**Volume per atom, band gap and formation energy for a set of crystals that contain sulfur**

Calculations with PBEsol in VASP gave the volume per atom, band gap and formation energy of the 8 crystals that contain sulfur in this table.

| crystal | structure | volume per atom (Å³) | band gap (eV) | formation energy (eV/atom) |
|---|---|---|---|---|
| YbZrS2F2 | P4mm | 14.268 | 0.000 | −2.77 |
| La4Te2S3O | C222 | 27.471 | 1.210 | −2.06 |
| La2AlGaS6 | P4/mmm | 20.125 | 0.000 | −1.30 |
| Ta5NbCo2S12 | P321 | 15.991 | 0.000 | −1.11 |
| Zn3Cd3TeS5 | P3m1 | 23.252 | 0.000 | −0.60 |
| Pb2TeS | C2/m | 29.438 | 0.428 | −0.43 |
| SnSeS | Cm | 24.784 | 0.378 | −0.38 |
| PbS | zinc blende | 35.010 | 0.631 | −0.29 |

As a tendency, the band gap is larger where the volume per atom is larger. Pb2TeS and La4Te2S3O go against it. Although the volume per atom of Pb2TeS (29.438 Å³) is larger than that of La4Te2S3O (27.471 Å³), its band gap (0.428 eV) is smaller than the 1.210 eV of La4Te2S3O.